## Band gap, electron affinity and surface energy of films with (100) faces

Below are 11 films with (100) faces. The band gap, electron affinity and surface energy in the table come from PBE calculations run in VASP.

```
crystal           crystal structure    film  band gap (eV)  electron affinity (eV)  surface energy (J/m²)
YAl3N4(100)                    C2/m   9.9 Å          1.180                   2.653                    1.9
Sc4InN5(100)                   I4/m  10.8 Å          1.160                   2.698                    1.5
Al2GaIn2Sb5(100)               Imm2   4.5 Å          1.183                   3.777                    0.4
Ga2InAs3(100)                 I-4m2   4.2 Å          1.146                   3.932                    0.4
AlGa2SbAs2(100)               I-4m2   8.4 Å          0.788                   3.984                    0.5
MnCdS2(100)                  Pmn2_1   4.1 Å          1.006                   4.091                    0.3
As2Te3(100)                    C2/m  20.9 Å          0.504                   4.291                    0.0
Si3GeC2(100)                     C2  10.2 Å          0.211                   4.598                    0.9
CdHg4Se5(100)                 I-4m2   8.9 Å          0.658                   4.765                    0.1
Al3Ga2As5(100)                I-4m2   6.1 Å          0.333                   4.882                    0.7
Nb2S5(100)                       C2  11.7 Å          0.708                   5.588                    0.1
```

The electron affinity and the band gap tend to move in opposite directions in this table. An exception to this is Nb2S5(100) compared with Si3GeC2(100). Its electron affinity is larger (5.588 eV against 4.598 eV), and still its band gap (0.708 eV) is larger than that of Si3GeC2(100) (0.211 eV). Of all entries, Nb2S5(100) has the largest electron affinity (5.588 eV), while the electron affinity of YAl3N4(100) is smallest (2.653 eV). The 3 crystals that contain indium have a mean electron affinity of 3.469 eV, against 4.356 eV for the rest.